We compute the band gap and volume per atom of 14 crystals of 5 elements with LDA, using SIESTA, and collect the results in the table below.

\begin{tabular}{lrrr}
\hline
crystal & structure & band gap (eV) & volume per atom (Å³) \\
\hline
AlGaIn2Sb3As & Amm2 & 0.0 & 29.5 \\
CuAgHgSnSe4 & Aem2 & 0.0 & 25.6 \\
CuAgHgSnSe4 & I-4 & 0.0 & 25.5 \\
Hf2W2Te6SeS & Pm & 0.0 & 24.7 \\
ZrWMo2Te6Se2 & Pm & 0.0 & 24.2 \\
Zn2AlAgSe2S2 & Fmm2 & 1.6 & 21.3 \\
TaNbW2TeSe7 & Cm & 0.0 & 20.6 \\
NbW2MoTe3S5 & Pm & 0.0 & 20.1 \\
Ti2PdPtSiGe & Pmm2 & 0.8 & 16.5 \\
Cr2Ag6BrClO8 & P4mm & 0.8 & 15.1 \\
BaSrZrHfO6 & Cm & 3.6 & 13.7 \\
BaSrZrPdO6 & F-43m & 1.3 & 12.9 \\
ZrSi2SnSO7 & Cm & 1.5 & 12.3 \\
Sc2AlGaInN5 & Imm2 & 1.4 & 10.4 \\
\hline
\end{tabular}

The volume per atom and the band gap run in opposite directions: where the volume per atom is larger, the band gap is usually smaller. Zn2AlAgSe2S2 and Cr2Ag6BrClO8 illustrate a departure: the volume per atom is 21.3 Å³ for Zn2AlAgSe2S2 and 15.1 Å³ for Cr2Ag6BrClO8, but the band gap of Zn2AlAgSe2S2 (1.6 eV) is larger than that of Cr2Ag6BrClO8 (0.8 eV). The volume per atom ranges from 10.4 Å³ for Sc2AlGaInN5 to 29.5 Å³ for AlGaIn2Sb3As. The results do not establish that every crystal here can be made, and some are known only from calculations.